The values of longitudinal speed of sound and transverse speed of sound shown here for 12 crystals that contain cadmium were obtained from calculations with revPBE+D3(BJ), run in CP2K.

| crystal | longitudinal speed of sound (km/s) | transverse speed of sound (km/s) |
|---|---|---|
| MgCdO2 (P4/mmm) | 6.3 | 3.519 |
| Zn2Cd3SeS4 (R3m) | 4.2 | 1.901 |
| Cd2SeS (P-4m2) | 3.7 | 1.576 |
| CdSe (zinc blende) | 3.5 | 1.512 |
| Cd3Hg2SeS4 (R3m) | 3.5 | 1.431 |
| Cd5TeSe4 (I-4m2) | 3.4 | 1.448 |
| Cd2HgSe2S (I-4m2) | 3.4 | 1.403 |
| Cd4TeSe3 (P-43m) | 3.3 | 1.372 |
| Cd2TeSe (P-4m2) | 3.3 | 1.461 |
| Cd4Te3Se (P-43m) | 3.2 | 1.407 |
| CdTe (zinc blende) | 3.2 | 1.467 |
| Cd2HgTe2Se (I-4m2) | 3.1 | 1.329 |

The transverse speed of sound ranges from 1.329 km/s for Cd2HgTe2Se to 3.519 km/s for MgCdO2. On the whole, transverse speed of sound and longitudinal speed of sound rise together in this table: where the transverse speed of sound is higher, the longitudinal speed of sound is mostly higher too. The comparison of CdTe with Cd2HgSe2S runs against the tendency: the transverse speed of sound of CdTe is higher (1.467 km/s against 1.403 km/s), whereas its longitudinal speed of sound is lower (3.2 km/s against 3.4 km/s).